I calculated the outward shift of the neighbours, defect formation energy and maximum shift of a host atom of 9 point defects in crystals that contain silicon with PBEsol, using VASP, and put the results in the table below.

| crystal | crystal structure | defect | mean outward shift of neighbours (Å) | defect formation energy (eV) | max. shift of a host atom (Å) |
|---|---|---|---|---|---|
| Si7Sn | R3 | Sn vacancy, cell of 31 atoms | -0.51 | 2.8 | 1.600 |
| ZrHfSiGeO8 | I-4m2 | O vacancy (next to 1 Si), cell of 35 atoms | -0.22 | 5.7 | 0.244 |
| Si2PbC3 | P6_3mc | Si-on-Pb antisite, cell of 36 atoms | -0.27 | -4.7 | 0.324 |
| NiSi2 | I4/mmm | Ni-on-Si antisite, −0.75% biaxial strain in the (001) plane, cell of 24 atoms | 0.10 | -0.9 | 0.122 |
| NdRh2Si2 | I4/mmm | Nd-on-Rh antisite, cell of 25 atoms | 0.29 | 3.9 | 0.298 |
| HfSiC2 | P3m1 | C vacancy (site 3 of 6), cell of 35 atoms | 0.03 | 1.6 | 0.313 |
| SnSiO4 | Cmmm | Si vacancy, +1.5% biaxial strain in the (001) plane, cell of 23 atoms | 0.22 | 13.5 | 0.366 |
| Ti2Si3C5 | R3m | C vacancy (site 4 of 5), cell of 39 atoms | -0.04 | 1.4 | 0.076 |
| SiGeO4 | Cmmm | Si vacancy, cell of 47 atoms | 0.13 | 14.5 | 0.206 |

In this set, the maximum shift of a host atom and the outward shift of the neighbours don't seem to be connected in any obvious way. The maximum shift of a host atom ranges from 0.076 Å for the C vacancy in Ti2Si3C5 up to 1.600 Å for the Sn vacancy in Si7Sn.